**Chromium-doped crystals compared by maximum atomic spin moment and maximum gap near the Fermi level**

The table lists maximum atomic spin moment and maximum gap near the Fermi level for 8 chromium-doped crystals, all computed with HSE06 in the unnamed code.

```
crystal   crystal structure                      defect  max. spin moment of an atom (μB)  max. gap near the Fermi level (eV)
BiFeO3                  R3c  Cr-doped, cell of 40 atoms                              4.07                               3.278
Ca2VO3                 C2/m  Cr-doped, cell of 48 atoms                              3.38                               2.918
InGaZnO4                R3m  Cr-doped, cell of 28 atoms                              2.69                               3.108
Al2O3                  R-3c  Cr-doped, cell of 40 atoms                              2.57                               5.949
HfO2               P4_2/nmc  Cr-doped, cell of 24 atoms                              1.77                               4.270
SiO2               P4_2/mnm  Cr-doped, cell of 48 atoms                              1.77                               2.114
ZrSiO4             I4_1/amd  Cr-doped, cell of 48 atoms                              1.60                               3.695
Ta2O5                  Cmmm  Cr-doped, cell of 28 atoms                              1.00                               2.415
```

Sorting by the maximum gap near the Fermi level does not sort the maximum atomic spin moment in any clear way. The largest maximum gap near the Fermi level belongs to Cr-doped Al2O3 (5.949 eV) and the smallest to Cr-doped SiO2 (2.114 eV).